### Surface energy and work function for a set of films that contain gold

Each row holds one of 10 films that contain gold, together with its surface energy and work function. The values come from PBEsol calculations run in Quantum ESPRESSO.

```
crystal            crystal structure    film  surface energy (J/m²)  work function (eV)
AuPdSn8(010)                    C222  17.3 Å                    0.5                 4.1
In4CuAu(100)                    I422  13.6 Å                    0.7                 4.1
BaAu2(11-20)                  P6/mmm  12.0 Å                    0.7                 3.3
Mg2Au3(0001)                   P-3m1   5.6 Å                    0.8                 3.9
CuAuSn2(010)                    Pnnm   7.3 Å                    0.8                 4.3
Mg3Au(0001)                 P6_3/mmc  12.7 Å                    1.0                 3.4
MgAu(110)                  CsCl type  13.8 Å                    1.0                 4.2
AlNi2AuSb2(11-20)                R3m   8.3 Å                    1.0                 4.7
AgAu4(001)                      C2/m  12.3 Å                    1.2                 5.0
TiAu2(110)                    I4/mmm  12.1 Å                    1.4                 4.8
```

The highest surface energy in the table belongs to TiAu2(110), at 1.4 J/m², and the lowest to AuPdSn8(010), at 0.5 J/m². On the whole, surface energy follows work function: where the work function is larger, the surface energy tends to be higher. Against this tendency, AuPdSn8(010) has a larger work function than Mg3Au(0001) (4.1 eV against 3.4 eV) but a lower surface energy (0.5 J/m² against 1.0 J/m²).